The ionisation energy, electron affinity and minimum direct gap were calculated for 8 films with (010) faces. The method is r2SCAN. The program is VASP 6.6.1.

| crystal | crystal structure | film | ionisation energy (eV) | electron affinity (eV) | minimum direct gap (eV) |
|---|---|---|---|---|---|
| SiGeO4(010) | Pc | 7.1 Å | 8.251 | 4.647 | 3.624 |
| TaNbO5(010) | P2_1/m | 5.7 Å | 6.441 | 3.709 | 2.918 |
| AlGa3As3P(010) | Cm | 4.0 Å | 5.676 | 3.622 | 2.247 |
| Ti2N2O(010) | Cc | 5.1 Å | 6.086 | 4.151 | 1.939 |
| YScInN3(010) | Imm2 | 7.0 Å | 3.947 | 2.349 | 1.816 |
| SiGe(010) | Ama2 | 11.1 Å, H-capped | 4.915 | 3.576 | 1.339 |
| AlGaInAs3(010) | Imm2 | 6.2 Å | 5.239 | 4.710 | 1.054 |
| Ga3In3Sb2As4(010) | Cm | 19.2 Å | 4.735 | 4.198 | 0.537 |

Crystals with a higher ionisation energy mostly have a larger minimum direct gap. The tendency does not hold for AlGaInAs3(010) and YScInN3(010). The ionisation energy of AlGaInAs3(010) is higher (5.239 eV, against 3.947 eV for YScInN3(010)). Its minimum direct gap is smaller (1.054 eV, against 1.816 eV). The minimum direct gap is largest for SiGeO4(010) (3.624 eV) and smallest for Ga3In3Sb2As4(010) (0.537 eV). The 3 crystals that contain oxygen have a mean minimum direct gap of 2.827 eV. The others have a mean of 1.399 eV.